Calculated values of band gap and ionisation energy for sheets that contain iodine

The table reports band gap and ionisation energy for 6 sheets that contain iodine. These values were not measured but calculated, with r2SCAN+rVV10 in the unnamed code.

| crystal | form | band gap (eV) | ionisation energy (eV) |
|---|---|---|---|
| Y2GeI2 | 3 layers | 0.398 | 4.729 |
| Cr2InFeI4O4 | single layer | 0.347 | 5.390 |
| NbI2O | 3 layers | 1.085 | 5.493 |
| GeSnI2Br2 | 3 layers | 1.851 | 5.990 |
| PbI2 | 2 layers | 2.831 | 6.550 |
| PbIBr | single layer | 2.819 | 6.754 |

- Values of the ionisation energy range from 4.729 eV for Y2GeI2 to 6.754 eV for PbIBr.
- Crystals with a larger band gap tend to have a higher ionisation energy as well.
- The tendency does not hold for Y2GeI2 and Cr2InFeI4O4. With a band gap of 0.398 eV, Y2GeI2 exceeds Cr2InFeI4O4 (0.347 eV), but its ionisation energy, 4.729 eV, is lower than that of Cr2InFeI4O4, 5.390 eV.